Here are 10 crystals of space group C2/m. The columns show density, mean nearest-neighbour distance and formation energy. These are calculated values. The method is PET-OMAD-S, and the program is UPET 0.3.1. The atomic mass column needs no calculation. The formula fixes it.

```json
[
  {"crystal": "Y6AlGaN8", "density (g/cm³)": 5.977, "mean nearest-neighbour distance (Å)": 2.312, "formation energy (eV/atom)": -1.504, "mean atomic mass (u)": 46},
  {"crystal": "Sc3AlGa2N6", "density (g/cm³)": 5.282, "mean nearest-neighbour distance (Å)": 2.124, "formation energy (eV/atom)": -1.297, "mean atomic mass (u)": 32},
  {"crystal": "YSc2Ga3N6", "density (g/cm³)": 5.845, "mean nearest-neighbour distance (Å)": 2.100, "formation energy (eV/atom)": -0.954, "mean atomic mass (u)": 39},
  {"crystal": "Zr2Ti2SiGe", "density (g/cm³)": 5.955, "mean nearest-neighbour distance (Å)": 2.638, "formation energy (eV/atom)": -0.739, "mean atomic mass (u)": 63},
  {"crystal": "La2Al2Au6SiSn", "density (g/cm³)": 11.526, "mean nearest-neighbour distance (Å)": 2.740, "formation energy (eV/atom)": -0.587, "mean atomic mass (u)": 138},
  {"crystal": "Sn4TeSe2S", "density (g/cm³)": 6.157, "mean nearest-neighbour distance (Å)": 2.955, "formation energy (eV/atom)": -0.395, "mean atomic mass (u)": 99},
  {"crystal": "TiTaAl6", "density (g/cm³)": 5.208, "mean nearest-neighbour distance (Å)": 2.694, "formation energy (eV/atom)": -0.365, "mean atomic mass (u)": 49},
  {"crystal": "Sn4Te2SeS", "density (g/cm³)": 6.272, "mean nearest-neighbour distance (Å)": 2.970, "formation energy (eV/atom)": -0.363, "mean atomic mass (u)": 105},
  {"crystal": "GaInAs2", "density (g/cm³)": 6.744, "mean nearest-neighbour distance (Å)": 2.696, "formation energy (eV/atom)": -0.050, "mean atomic mass (u)": 84},
  {"crystal": "GaInSb2", "density (g/cm³)": 7.190, "mean nearest-neighbour distance (Å)": 2.866, "formation energy (eV/atom)": 0.012, "mean atomic mass (u)": 107}
]
```

GaInSb2 has the highest formation energy in the table, at 0.012 eV/atom. Y6AlGaN8 has the lowest, at -1.504 eV/atom. There is a trend here. Where the mean nearest-neighbour distance is larger, the formation energy is mostly higher as well.

An exception is Sn4TeSe2S compared with GaInAs2. Its mean nearest-neighbour distance is larger: 2.955 Å versus 2.696 Å. Its formation energy is lower: -0.395 eV/atom versus -0.050 eV/atom. Averages help here. The 3 crystals that contain nitrogen reach a mean formation energy of -1.252 eV/atom. The rest give a mean of -0.355 eV/atom.

Calculations like these leave one question open. Can each crystal actually be made? They do not say, and some crystals here are only predicted.